Table of crystals that contain bromine with computed band gaps

We computed band gaps with PBEsol+D3(BJ) in GPAW 26.7.0 for 8 crystals that contain bromine, and the table gives the results. For the structures, we relied on a prior relaxation with PBE+D3(BJ). The mean atomic mass in the table is not a calculated result: it follows directly from the chemical formula.

```json
[
  {"crystal": "BeBr2 (Ibam)", "band gap (eV)": 5.17, "mean atomic mass (u)": 56},
  {"crystal": "AlAgBr2Cl2 (Cm)", "band gap (eV)": 2.32, "mean atomic mass (u)": 61},
  {"crystal": "SbBrO (Pnma)", "band gap (eV)": 2.12, "mean atomic mass (u)": 73},
  {"crystal": "GaCuBr4 (P2/m)", "band gap (eV)": 0.17, "mean atomic mass (u)": 75},
  {"crystal": "Zn2BiBr (R3m)", "band gap (eV)": 0.00, "mean atomic mass (u)": 105},
  {"crystal": "AuBr (I4_1/amd)", "band gap (eV)": 1.64, "mean atomic mass (u)": 138},
  {"crystal": "Hg2AsBr (R3m)", "band gap (eV)": 0.00, "mean atomic mass (u)": 139},
  {"crystal": "Hg2BiBr (R3m)", "band gap (eV)": 0.00, "mean atomic mass (u)": 173}
]
```

The band gap and the mean atomic mass tend to move in opposite directions: where the band gap is larger, the mean atomic mass is mostly lower. Look at AuBr and GaCuBr4 to see that the rule is not strict: AuBr has a larger band gap (1.64 eV against 0.17 eV), but a higher mean atomic mass (138 u against 75 u).